Films that contain iodine: calculated ionisation energy, electron affinity and band gap

For this part of the work we calculated the ionisation energy, electron affinity and band gap of 10 films that contain iodine, using PBE as implemented in Quantum ESPRESSO, and the results are collected in the table below. Before these calculations, the crystal structures had been relaxed with PBEsol.

```
crystal	crystal structure	film	ionisation energy (eV)	electron affinity (eV)	band gap (eV)
AgBiPI(11-20)	R3m	8.1 Å	4.9	4.142	0.7
BaSrI2F2(11-20)	R-3m	8.5 Å	5.6	2.260	3.4
Mg2AsI(11-20)	R3m	11.0 Å	4.9	3.664	1.3
InI(001)	–	12 Å, In at the surface	5.1	3.575	1.5
Sn2IF3(110)	Cmcm	12.2 Å	5.3	2.610	2.7
Na4H2ICl(11-20)	–	7 Å, I at the surface	5.3	1.986	3.3
Cs2SnI6(111)	Fm-3m	20.0 Å	5.6	5.415	0.1
In3Tl2I5(001)	–	12 Å, Tl at the surface	5.0	3.425	1.5
In2IBr(110)	Amm2	9.8 Å	4.8	3.439	1.3
Sr2MgH5I(10-10)	–	9 Å, I at the surface	5.1	3.073	2.0
```

The band gap ranges from 0.1 eV for Cs2SnI6(111) up to 3.4 eV for BaSrI2F2(11-20). The table suggests that a larger electron affinity goes, more often than not, with a smaller band gap. This tendency does not hold everywhere. BaSrI2F2(11-20) has a larger electron affinity than Na4H2ICl(11-20) (2.260 eV against 1.986 eV), yet its band gap of 3.4 eV is larger than the 3.3 eV of Na4H2ICl(11-20).